I run WC calculations in GPAW for 17 crystals of space group P3m1 that contain selenium, and the table shows the resulting lattice parameter a, minimum direct gap and density. The mean atomic mass is not a calculated result. It follows from the formula alone.

```
crystal       a (Å)  minimum direct gap (eV)  mean atomic mass (u)  density (g/cm³)
BaTiSe3      4.5270                      0.6                  84.4              5.3
MgHgTeSe     4.4357                      0.3                 107.9              5.9
MgPbTeSe     4.2894                      1.3                 109.5              5.3
MgCd2Se3     4.2711                      0.9                  81.0              4.9
Cd3HgSe2S2   4.2216                      0.2                  95.0              5.9
MgCdSeS      4.1700                      1.6                  61.9              4.1
MgZnCdSe3    4.1568                      0.9                  73.2              4.8
Cd6SeS5      4.1455                      0.7                  76.1              5.0
ZnCdSe2      4.1212                      0.6                  83.9              5.6
ZnCdSeS      4.0423                      1.1                  72.2              5.1
Mg6SeS5      4.0378                      2.6                  32.1              2.3
Zn3Hg3Se2S4  4.0262                      0.2                  90.3              6.4
Zn3Cd3Se2S4  4.0049                      1.1                  68.3              4.9
Zn3CdSe2S2   3.9411                      0.7                  66.3              5.0
BeCdSeS      3.7997                      1.0                  58.1              4.7
Be3HgSe2S2   3.6765                      1.3                  56.2              5.1
BeSnSeS      3.5893                      1.1                  59.7              4.2
```

- BeSnSeS has the smallest lattice parameter a, 3.5893 Å, and BaTiSe3 the largest, 4.5270 Å.
- I see a tendency for the lattice parameter a to be larger in crystals whose mean atomic mass is higher.
- Zn3Hg3Se2S4 and MgCdSeS go against this: Zn3Hg3Se2S4 has the higher mean atomic mass (90.3 u against 61.9 u), yet its lattice parameter a is smaller, 4.0262 Å against 4.1700 Å.
- The mean lattice parameter a is 3.6885 Å among the crystals that contain beryllium (there are 3) and 4.1708 Å among the others.